This table contains calculated values of lattice parameter a, maximum zone-centre phonon frequency without LO shift, static permittivity and refractive index for 9 crystals with the fluorite structure. The calculations used r2SCAN and were carried out in the unnamed plane-wave code.

| crystal | a (Å) | max. phonon at Γ, no LO shift (cm⁻¹) | static relative permittivity | long-wavelength refractive index |
|---|---|---|---|---|
| BaF2 | 6.1942 | 243 | 7.71 | 1.5 |
| HgF2 | 5.5468 | 245 | 10.66 | 1.8 |
| PbF2 | 5.9205 | 250 | 31.08 | 1.8 |
| CdF2 | 5.3885 | 312 | 7.93 | 1.6 |
| CaF2 | 5.4391 | 330 | 7.18 | 1.5 |
| MgF2 | 4.9227 | 408 | 9.56 | 1.4 |
| ThO2 | 5.6018 | 451 | 20.57 | 2.1 |
| ZrO2 | 5.0893 | 574 | 39.79 | 2.3 |
| HfO2 | 5.0585 | 593 | 34.81 | 2.2 |

Of all entries, BaF2 has the largest lattice parameter a, 6.1942 Å, and MgF2 the smallest, 4.9227 Å. On the whole, lattice parameter a decreases as maximum zone-centre phonon frequency without LO shift increases. Entries with a higher maximum zone-centre phonon frequency without LO shift mostly show a smaller lattice parameter a. The tendency does not hold for ThO2 compared with CdF2. Although the maximum zone-centre phonon frequency without LO shift of ThO2 is higher (451 cm⁻¹ against 312 cm⁻¹), its lattice parameter a, 5.6018 Å, is larger than the 5.3885 Å of CdF2.